**Band gap and effective electron mass of crystals that contain strontium**

The table lists the band gap and effective electron mass of 9 crystals that contain strontium, calculated with AM05 in VASP. All values refer to crystal structures that had been relaxed with PBEsol in an earlier step.

\begin{tabular}{lrr}
\hline
crystal & band gap (eV) & electron mass (mₑ) \\
\hline
SrTiO3 (P6\_3/mmc) & 1.78 & 0.6 \\
Sr2LaNbO6 (I4/m) & 3.13 & 0.9 \\
SrClF (P4/nmm) & 5.83 & 0.5 \\
Sr2NbBiO6 (I4/m) & 2.14 & 0.6 \\
BaSrTi2O6 (P4/mmm) & 1.77 & 0.6 \\
BaSrHf2O6 (Cmmm) & 3.53 & 0.5 \\
Sr2NbAlO6 (I4/m) & 3.10 & 0.9 \\
Sr2NbSbO6 (I4/m) & 1.18 & 0.5 \\
SrHfO3 (P6\_3/mmc) & 3.68 & 0.6 \\
\hline
\end{tabular}

SrClF and Sr2NbSbO6 mark the two ends of the band gap range, at 5.83 eV and 1.18 eV respectively. Within this set, the band gap gives no useful indication of the effective electron mass.